Computed lattice parameter c and mean nearest-neighbour distance, crystals with the wurtzite structure

The table below lists the lattice parameter c and mean nearest-neighbour distance of 12 crystals with the wurtzite structure, which we calculate with SevenNet-l3i5+D3(BJ) in SevenNet.

| crystal | c (Å) | mean nearest-neighbour distance (Å) |
|---|---|---|
| BN | 4.1998 | 1.56 |
| BeO | 4.3718 | 1.64 |
| AlN | 4.9721 | 1.89 |
| ZnO | 5.2656 | 1.99 |
| InN | 5.7507 | 2.17 |
| BeSe | 5.9229 | 2.20 |
| ZnS | 6.2420 | 2.33 |
| AlAs | 6.5565 | 2.45 |
| GaSb | 7.0653 | 2.63 |
| CdSe | 7.0926 | 2.65 |
| AlSb | 7.1488 | 2.66 |
| InSb | 7.5763 | 2.83 |

Of all crystals in the table, InSb has the largest lattice parameter c (7.5763 Å) and BN the smallest (4.1998 Å). Each crystal holds the same place in the order by mean nearest-neighbour distance as in the order by lattice parameter c. For the 3 crystals that contain antimony, the mean lattice parameter c is 7.2635 Å. For all others it is 5.5971 Å. The steps down the group in AlSb 7.1488 Å, GaSb 7.0653 Å, InSb 7.5763 Å do not move the lattice parameter c in one direction throughout.